# Calculated change in volume per atom and distance to the site's neighbours of point defects in crystals that contain silicon

Below are the change in volume per atom and distance to the site's neighbours of 9 point defects in crystals that contain silicon. All values come from PBEsol calculations run in GPAW.

| crystal | crystal structure | defect | change in volume (%) | mean distance to neighbours (Å) |
|---|---|---|---|---|
| SiGeSn | P3m1 | 25% Ga | -3.386 | 2.48 |
| BaPtSi3 | I4mm | La-doped, cell of 25 atoms | -1.480 | 3.31 |
| WSi2 | P6_222 | Mo-doped, cell of 27 atoms | -0.072 | 2.61 |
| SiGe7 | P3m1 | P-doped, cell of 32 atoms | 0.279 | 2.44 |
| Si2Ge2SnC | P3m1 | 25% Ga | 0.790 | 2.45 |
| CoNi3Si8 | Pm-3m | Ru-doped, cell of 48 atoms | 0.889 | 2.40 |
| WSiC2 | P3m1 | 12.5% In | 1.667 | 2.17 |
| Si7Ge | Cm | 14.3% Al | 3.081 | 2.45 |
| TiSiC2 | P3m1 | 16.7% Bi | 6.451 | 2.34 |

The change in volume per atom is largest for TiSiC2 with 16.7% Bi (6.451 %) and smallest for SiGeSn with 25% Ga (-3.386 %). The distance to the site's neighbours and the change in volume per atom mostly move in opposite directions here. A crystal with a larger distance to the site's neighbours usually has a smaller change in volume per atom. One exception is Si7Ge with 14.3% Al compared with Ru-doped CoNi3Si8: Si7Ge with 14.3% Al has the larger distance to the site's neighbours of the two (2.45 Å against 2.40 Å), yet its change in volume per atom is larger (3.081 % against 0.889 %).